With PBEsol in the unnamed plane-wave code, the density and mean nearest-neighbour distance were calculated for 7 crystals that contain aluminium, and the table collects the results.

```
crystal,structure,density (g/cm³),mean nearest-neighbour distance (Å)
AlGa5In2As8,I-4m2,5.2,2.48
Al2Co9Ge,P4/mmm,8.3,2.49
AlInGe,P6_3/mmc,5.4,2.75
AlNiCu,I4mm,7.1,2.45
Al3NiCuPt,P4mm,8.5,2.54
Al5Ga3As4N4,Cm,4.4,1.96
AlBSbAs,Pmc2_1,4.8,2.27
```

At the extremes of mean nearest-neighbour distance stand AlInGe with 2.75 Å and Al5Ga3As4N4 with 1.96 Å. Where the mean nearest-neighbour distance is larger, the density is mostly higher too. The tendency does not hold for AlInGe and Al2Co9Ge: the mean nearest-neighbour distance of AlInGe is larger (2.75 Å against 2.49 Å), but its density, 5.4 g/cm³, is lower than that of Al2Co9Ge, 8.3 g/cm³.

These calculations say nothing about whether all the crystals can be made. Some of them exist only on paper.